### Minimum optical phonon frequency and transverse speed of sound for a set of crystals that contain gallium

Calculations with PET-OMat-S, performed in UPET, provide the minimum optical phonon frequency and transverse speed of sound of the 10 crystals that contain gallium gathered in the following table.

```
crystal      structure  min. optical phonon at Γ (cm⁻¹)  transverse speed of sound (km/s)
MnCr3AlGa         P4mm                           136.18                               3.8
AlGa5As5P           Pm                            53.80                               2.9
GaBSbAs           Pmm2                            86.58                               2.7
LaMn4Ga8        I4/mmm                            91.01                               2.6
HfNbGa4           Pmmm                            38.04                               2.4
Ga6InSb4As3        R3m                            25.09                               2.3
Al2GaInSb4          Cm                            36.79                               2.3
LiGa2CuTe4       I-42m                            52.34                               1.9
GaPt2            P-62m                            43.53                               1.4
GaCd3N           Pm-3m                           -27.10                               1.2
```

Crystals with a higher transverse speed of sound tend to have a higher minimum optical phonon frequency as well. Among the departures from this tendency is Ga6InSb4As3. Its transverse speed of sound of 2.3 km/s exceeds the 1.4 km/s of GaPt2, whereas its minimum optical phonon frequency (25.09 cm⁻¹) is lower than the 43.53 cm⁻¹ found for GaPt2. In terms of minimum optical phonon frequency, the table spans from GaCd3N, at -27.10 cm⁻¹, up to MnCr3AlGa, at 136.18 cm⁻¹. Some of the phonon frequencies listed in the table are negative. By the usual convention these are imaginary frequencies, and their presence shows that the structure, as given, is not stable.